### Crystals with the rutile structure: calculated density of states near the Fermi level and lattice parameter a

We computed the density of states near the Fermi level and lattice parameter a of 8 crystals with the rutile structure with r2SCAN in VASP. The values are listed below. The mean atomic mass in the table is not a result of the calculations. It follows directly from the chemical formula.

| crystal | mean atomic mass (u) | DOS within 0.2 eV of the Fermi level (states/eV per atom) | a (Å) |
|---|---|---|---|
| TiH2 | 16.6 | 0.29 | 4.02 |
| IrO2 | 74.7 | 0.49 | 4.51 |
| IrS2 | 85.4 | 0.87 | 5.36 |
| Zr2N | 65.5 | 0.43 | 5.42 |
| OsSe2 | 116.1 | 0.33 | 5.62 |
| IrSe2 | 116.7 | 1.13 | 5.66 |
| MoSe2 | 84.6 | 0.67 | 6.16 |
| Si2N | 23.4 | 0.25 | 6.78 |

The density of states near the Fermi level ranges from 0.25 states/eV per atom for Si2N to 1.13 states/eV per atom for IrSe2. In most cases, a higher mean atomic mass goes together with a higher density of states near the Fermi level.

A comparison of OsSe2 with IrO2 runs against this tendency: OsSe2 has a higher mean atomic mass (116.1 u against 74.7 u), and yet its density of states near the Fermi level, 0.33 states/eV per atom, is lower than the 0.49 states/eV per atom of IrO2. The series IrO2 0.49 states/eV per atom, IrS2 0.87 states/eV per atom, IrSe2 1.13 states/eV per atom differs in a single element, taken from successive rows of one group, and the density of states near the Fermi level grows steadily along it.